For each of 10 crystals of space group P6_3/mcm, we calculated the mean nearest-neighbour distance and formation energy with PET-OMAD-S, using UPET 0.3.1.

| crystal | mean nearest-neighbour distance (Å) | formation energy (eV/atom) |
|---|---|---|
| Ta5N6 | 2.1359 | -1.351 |
| Sr5As3H | 2.9889 | -1.084 |
| Ba5Bi3 | 3.5313 | -0.913 |
| Zr3Ti2Si3 | 2.6862 | -0.909 |
| Ca5Bi3 | 3.1754 | -0.904 |
| Ti5Si3 | 2.5452 | -0.836 |
| La5Bi3 | 3.3005 | -0.772 |
| Ti2Nb3Si3 | 2.5823 | -0.762 |
| Nb5Si3 | 2.5943 | -0.657 |
| Y5Pb3 | 3.1115 | -0.653 |

Ta5N6 and Y5Pb3 mark the lower and upper limits of the formation energy, with -1.351 eV/atom and -0.653 eV/atom respectively. We see no consistent pattern linking mean nearest-neighbour distance to formation energy among these crystals.